## Gap between filled and empty levels, change in volume per atom and substitution energy in point defects in crystals that contain fluorine

Below are gap between filled and empty levels, change in volume per atom and substitution energy for 11 point defects in crystals that contain fluorine. The values come from PBEsol calculations run in Quantum ESPRESSO 7.5.

\begin{tabular}{lrrrrr}
\hline
crystal & crystal structure & defect & gap between filled and empty levels (eV) & change in volume (\%) & substitution energy (eV) \\
\hline
Ba2HF3 & R3m & S-doped, cell of 24 atoms & 0.00 & 5.0 & 5.81 \\
AlF3 & R-3c & Cd-doped, cell of 32 atoms & 0.00 & 3.3 & 9.41 \\
BaLiF3 & cubic perovskite & Mg-doped, cell of 40 atoms & 0.00 & 2.0 & 2.21 \\
NaF & rock salt & Ag-doped, cell of 32 atoms & 3.15 & 1.5 & 3.80 \\
SrF2 & I4/mmm & Pb-doped, −2.25\% biaxial strain in the (001) plane, cell of 24 atoms & 5.84 & 0.6 & 4.86 \\
CrF3 & R-3c & Ni-doped, cell of 32 atoms & 0.00 & -0.1 & 3.65 \\
AgHF2 & R-3m & Cd-doped, cell of 32 atoms & 0.00 & -0.4 & -1.03 \\
KMgF3 & cubic perovskite & Ag-doped, cell of 35 atoms & 4.33 & -0.9 & 4.33 \\
CsCdF3 & cubic perovskite & Mg-doped, cell of 35 atoms & 3.47 & -3.2 & -3.96 \\
InF3 & R-3c & Ga-doped, cell of 32 atoms & 4.08 & -3.4 & -0.30 \\
NaHF2 & R-3m & Li-doped, cell of 32 atoms & 6.93 & -4.0 & -0.15 \\
\hline
\end{tabular}

Gap between filled and empty levels and change in volume per atom tend to move in opposite directions. A larger gap between filled and empty levels usually comes with a smaller change in volume per atom. Ag-doped NaF and Cd-doped AgHF2 go against this. Ag-doped NaF has the larger gap between filled and empty levels (3.15 eV against 0.00 eV), yet its change in volume per atom is larger: 1.5 % against -0.4 %. All defects here are neutral, and atoms are exchanged with the pure elements.